**Crystals of space group Pmc2_1 that contain silicon and their calculated mean nearest-neighbour distance and lattice parameter c**

For 11 crystals of space group Pmc2_1 that contain silicon, the table gives the mean nearest-neighbour distance and lattice parameter c as obtained from PET-OMat-S calculations carried out with UPET.

| crystal | mean nearest-neighbour distance (Å) | c (Å) |
|---|---|---|
| Ti2SiGe | 2.53 | 6.66 |
| ZrHfMo2Si2 | 2.60 | 6.96 |
| CoNi3Si4 | 2.28 | 5.27 |
| TiVCo2Si2 | 2.36 | 6.04 |
| ScVSi2 | 2.49 | 6.65 |
| ZrRuSi2 | 2.51 | 5.88 |
| YVSi2 | 2.54 | 6.97 |
| Ti2SiC | 2.19 | 6.45 |
| NiIrSiGe | 2.38 | 5.51 |
| Zr2SiC | 2.37 | 6.81 |
| NiPdSi2 | 2.35 | 5.47 |

The lattice parameter c and the mean nearest-neighbour distance go roughly hand in hand: a larger lattice parameter c usually comes with a larger mean nearest-neighbour distance. Ti2SiC and NiIrSiGe show that the rule can fail. The lattice parameter c is larger for Ti2SiC (6.45 Å) than for NiIrSiGe (5.51 Å), whereas the mean nearest-neighbour distance is smaller for Ti2SiC (2.19 Å) than for NiIrSiGe (2.38 Å). One more exception involves Zr2SiC and ZrRuSi2. If we compare the two, the lattice parameter c of Zr2SiC is larger, 6.81 Å against 5.88 Å. Its mean nearest-neighbour distance, however, is smaller: 2.37 Å for Zr2SiC and 2.51 Å for ZrRuSi2. The lattice parameter c ranges from 5.27 Å for CoNi3Si4 to 6.97 Å for YVSi2.